**Computed values: volume per atom, density and formation energy of crystals that contain sulfur**

The table covers 19 crystals that contain sulfur. Its columns give the volume per atom, density and formation energy, computed with MACE-MPA-0 in MACE 0.3.16. Bear in mind that the mean atomic mass is not a computed value. The formula fixes it.

```
crystal	structure	volume per atom (Å³)	mean atomic mass (u)	density (g/cm³)	formation energy (eV/atom)
Cu3Bi2PS6	P-3m1	18.582	69.33	6.2	-0.0537
Ag3AsS3	R3c	22.352	70.67	5.3	-0.1086
Hg4TeSe2S	P3m1	31.543	140.00	7.4	-0.1710
Cu5Se2S3	R3m	19.204	57.19	4.9	-0.1715
GePb3Te2S2	P4/mmm	29.941	126.69	7.0	-0.3098
Sn4TeS7	R3m	25.292	68.91	4.5	-0.3349
Zn5SeS4	Immm	17.087	53.41	5.2	-0.4815
Pb5Se3S2	I4/mmm	29.087	133.70	7.6	-0.5586
BeCdSeS	P3m1	21.468	58.11	4.5	-0.5821
Ti4CdP4S	I4/mmm	19.278	45.98	4.0	-0.6561
Li3SeS2	P4/mmm	15.660	27.32	2.9	-0.7255
SrGeS3	R32	24.152	51.29	3.5	-0.7452
Lu2NiSiS6	P4/mmm	18.632	62.91	5.6	-0.7556
LiBS2	I-42d	14.862	20.47	2.3	-0.8182
Li2TaVGa2S8	C2/m	19.275	45.84	3.9	-0.8820
Mg2Zn3CdS6	P31m	22.162	45.79	3.4	-0.9730
Zr3HfS8	C222	23.856	59.05	4.1	-1.4290
TiS	WC type	14.963	39.96	4.4	-1.4375
Y4SO5	P2_12_12	16.185	46.77	4.8	-3.2992
```

Crystals with a higher mean atomic mass tend to have a larger volume per atom as well. The rule is not strict. Cu3Bi2PS6 and SrGeS3 break the pattern. With 69.33 u against 51.29 u, Cu3Bi2PS6 has the higher mean atomic mass. Its volume per atom of 18.582 Å³ is smaller than the 24.152 Å³ of SrGeS3. The volume per atom ranges from 14.862 Å³ for LiBS2 to 31.543 Å³ for Hg4TeSe2S. For the 3 crystals that contain tellurium, the volume per atom averages 28.925 Å³. For all the others it averages 19.800 Å³.